Calculated elastic constant C13, density of states near the Fermi level and elastic constant C11 for crystals of space group P6/mmm

The following 16 crystals of space group P6/mmm were calculated with PBEsol. The program was VASP. The table shows their elastic constant C13, density of states near the Fermi level and elastic constant C11.

```
crystal   C13 (GPa)  DOS within 0.2 eV of the Fermi level (states/eV per atom)  C11 (GPa)
CdCu5          85.5                                                      0.340        186
RhPb           75.4                                                      0.358        216
LaPd5         107.8                                                      0.829        218
Ta             89.7                                                      1.040        301
LiCu2          25.3                                                      0.295        157
NiPd           95.8                                                      1.643        254
ThCu2          79.0                                                      0.687        178
ThNi2          97.8                                                      1.107        160
NaHg2          17.2                                                      0.318         64
BaPd5          96.8                                                      0.937        166
LaAl3Ag2       58.4                                                      0.300        155
ScP2           50.7                                                      0.479        134
YCo3B2        166.5                                                      0.555        414
TaCu2         105.2                                                      0.338        344
ZrB2          129.5                                                      0.098        586
YAg2           50.0                                                      0.706        139
```

Crystals with a higher elastic constant C11 tend to have a higher elastic constant C13 as well. The rule is not strict. Not every pair follows this. RhPb has an elastic constant C11 of 216 GPa, and ThNi2 one of 160 GPa. The elastic constant C13 of RhPb is lower, however, at 75.4 GPa compared with 97.8 GPa. Among these crystals, the elastic constant C11 of ZrB2 is highest, namely 586 GPa. That of NaHg2 is lowest, namely 64 GPa.